Using the unnamed code at the PBEsol level, the lattice parameter b and net spin moment per atom were worked out for 7 crystals of space group P2_1/m, as the table shows.

\begin{tabular}{lrr}
\hline
crystal & b (Å) & net moment per atom (μB) \\
\hline
VWO4 & 2.834 & 0.20 \\
Co2SiGe & 3.001 & 0.07 \\
CoNiPd2Pt2 & 2.695 & 0.68 \\
FeCo & 3.947 & 2.15 \\
Mn2CoNiP2 & 3.410 & 0.84 \\
HfVS4 & 3.553 & 0.17 \\
CoNiRu & 2.556 & 0.47 \\
\hline
\end{tabular}

There was no obvious pattern connecting the net spin moment per atom to the lattice parameter b in this set. The largest net spin moment per atom belonged to FeCo (2.15 μB), the smallest to Co2SiGe (0.07 μB).